# Films with (100) faces that contain arsenic: calculated band gap, ionisation energy and electron affinity

The band gap, ionisation energy and electron affinity of 7 films with (100) faces that contain arsenic are listed in the table below. All values were calculated at the LDA level with VASP. All calculations were performed on geometries previously relaxed with r2SCAN.

| crystal | crystal structure | film | band gap (eV) | ionisation energy (eV) | electron affinity (eV) |
|---|---|---|---|---|---|
| Ga3As2P(100) | I-4m2 | 4.0 Å | 1.500 | 5.45 | 3.95 |
| Ga2In3As5(100) | Imm2 | 8.4 Å | 0.909 | 5.15 | 4.25 |
| AlInAs2(100) | Pmn2_1 | 6.2 Å | 0.666 | 5.49 | 4.82 |
| Ga5AsP3N(100) | Imm2 | 3.8 Å | 0.554 | 5.23 | 4.68 |
| In3SbAsP(100) | Imm2 | 8.7 Å | 0.527 | 4.88 | 4.35 |
| Al2Ga3Sb4As(100) | Imm2 | 8.6 Å | 0.441 | 4.89 | 4.45 |
| In2CuAsSe2(100) | I-4m2 | 8.4 Å | 0.243 | 4.97 | 4.73 |

A tendency for the band gap to be larger in crystals whose ionisation energy is higher can be seen in the table. An exception is found for In2CuAsSe2(100) and In3SbAsP(100). The ionisation energy of In2CuAsSe2(100) is higher (4.97 eV against 4.88 eV), yet its band gap is smaller (0.243 eV against 0.527 eV). The lowest ionisation energy is obtained for In3SbAsP(100), with 4.88 eV, and the highest for AlInAs2(100), with 5.49 eV.